Crystals that contain zinc compared by volume per atom, formation energy and minimum direct gap

Below are 8 crystals that contain zinc with their volume per atom, formation energy and minimum direct gap. The values come from PBE calculations in Quantum ESPRESSO 7.5.

```
crystal	volume per atom (Å³)	formation energy (eV/atom)	minimum direct gap (eV)
ZnHgSnTe3 (P3m1)	37.1	-0.19	0.416
Mg3Zn2CdTe6 (P3m1)	33.1	-0.65	1.063
Zn5TeS4 (I-4m2)	21.8	-0.70	1.071
Rb2CaZnF6 (P4/mmm)	16.6	-2.99	5.538
CaZnCd2O4 (P3m1)	16.0	-1.51	0.629
MgZn3SnO6 (R3m)	12.3	-1.60	0.219
Zn4SiSnO8 (F-43m)	11.1	-1.61	1.296
Zn2SiO4 (I4/mmm)	9.5	-1.54	2.249
```

The volume per atom and the formation energy tend to rise together. Compare Rb2CaZnF6 with Zn2SiO4: the volume per atom is 16.6 Å³ and 9.5 Å³ respectively, so Rb2CaZnF6 has the larger volume per atom, yet its formation energy is lower (-2.99 eV/atom against -1.54 eV/atom). For the 3 crystals that contain tellurium, the mean volume per atom is 30.7 Å³. The remaining crystals give 13.1 Å³. The extremes of volume per atom are ZnHgSnTe3 with 37.1 Å³ and Zn2SiO4 with 9.5 Å³.